## Crystals of space group Cm: computed band gap and volume per atom

Using VASP at the r2SCAN level, we obtain the band gap and volume per atom of 16 crystals of space group Cm, listed in the table.

| crystal | band gap (eV) | volume per atom (Å³) |
|---|---|---|
| SiC3 | 1.8 | 8.455 |
| VCrB2 | 0.0 | 8.592 |
| ScAl3B2N6 | 1.9 | 10.223 |
| HfTiC2 | 0.0 | 11.376 |
| ZrHfTa3NbC6 | 0.0 | 11.641 |
| MgZn4O5 | 1.6 | 11.849 |
| CaZrO3 | 3.5 | 13.085 |
| Ta3AlCo6Ir2 | 0.0 | 13.105 |
| CoPt3Si4 | 0.0 | 14.145 |
| Ta3NbAs2P2 | 0.0 | 16.610 |
| GeSn3C2 | 0.0 | 19.746 |
| InBAs2 | 0.0 | 20.732 |
| Tl3AsSe2S | 1.0 | 29.384 |
| Zn5CdTe6 | 1.6 | 29.624 |
| GaIn4Sb2As3 | 0.0 | 29.819 |
| Cd6Te3SeS2 | 0.9 | 30.646 |

The volume per atom spans from 8.455 Å³ for SiC3 to 30.646 Å³ for Cd6Te3SeS2. We find no clear connection between the volume per atom and the band gap here. Zn5CdTe6 and GaIn4Sb2As3 have nearly the same volume per atom (29.624 Å³ and 29.819 Å³), but clearly different values of the band gap (1.6 eV and 0.0 eV). Grouping the 4 crystals that contain arsenic gives a mean volume per atom of 24.136 Å³. Outside this group the mean is 15.207 Å³.